Here are 8 crystals of space group F-43m. The columns show volume per atom and degree of spin polarisation near the Fermi level. These are calculated values. The method is PBEsol, and the program is GPAW. The atomic mass values are not results of the calculations. They follow from the composition in the formula.

```
crystal   volume per atom (Å³)  degree of spin polarisation (%)  mean atomic mass (u)
MnAlAgPt                 14.85                               27                 96.22
CoCuAgSn                 14.69                               32                 87.26
ScHfFe4                  13.59                               21                 74.47
Co2NiSn                  12.58                               69                 73.82
MnFeCoSn                 12.76                               70                 72.11
AlCo4Mo                  11.53                               10                 59.78
Mn2CoSi                  10.78                               98                 49.22
TiVBe4                   10.29                               46                 22.48
```

A larger volume per atom mostly goes with a higher mean atomic mass. The link is not strict. Not every pair fits. MnFeCoSn has the larger volume per atom, 12.76 Å³ compared with 12.58 Å³ for Co2NiSn. Its mean atomic mass, 72.11 u, is lower than the 73.82 u of Co2NiSn. Among these crystals, MnAlAgPt has the largest volume per atom. TiVBe4 has the smallest one.